# Formation energy, density and volume per atom of crystals of four elements

The table below has 11 crystals of four elements in it. The columns are formation energy, density and volume per atom. None of it is measured. It all comes from PET-MAD-S 1.6 runs in UPET 0.3.1.

| crystal | structure | formation energy (eV/atom) | density (g/cm³) | volume per atom (Å³) |
|---|---|---|---|---|
| Rb4AuIrC4 | P-3m1 | 0.034 | 4.94 | 26.214 |
| ZnBePb2As4 | P1 | -0.099 | 6.53 | 25.080 |
| Al3Ga3Au2Ir2 | Pm | -0.539 | 10.74 | 16.524 |
| In5PS4Cl2 | Amm2 | -0.569 | 3.93 | 28.335 |
| Tl2SnPbI6 | P4/mmm | -0.706 | 5.18 | 47.935 |
| HfSi2Ge3N8 | C2 | -0.709 | 6.00 | 11.156 |
| LaAlAsP | Pmm2 | -0.831 | 3.93 | 28.738 |
| AlGaCu2S4 | I-4 | -0.865 | 3.95 | 18.501 |
| TaNb2VN4 | R3m | -1.144 | 9.50 | 10.347 |
| Cs4Sn3PbI12 | Im-3m | -1.232 | 4.44 | 48.954 |
| YSc3InN5 | R3m | -1.696 | 5.57 | 12.176 |

Put the volume per atom next to the density. Mostly, when one goes up, the other goes down. The trend isn't perfect. Compare Tl2SnPbI6 with AlGaCu2S4. Volume per atom: 47.935 Å³ and 18.501 Å³. Density: 5.18 g/cm³ and 3.95 g/cm³. So Tl2SnPbI6 has the larger volume per atom, but its density is higher. Density is mean atomic mass divided by volume per atom. Tl2SnPbI6 has the larger volume per atom. But its atoms average 150 u, and those of AlGaCu2S4 average 44 u. The heavier atoms more than make up for the extra room. That is why Tl2SnPbI6 is denser.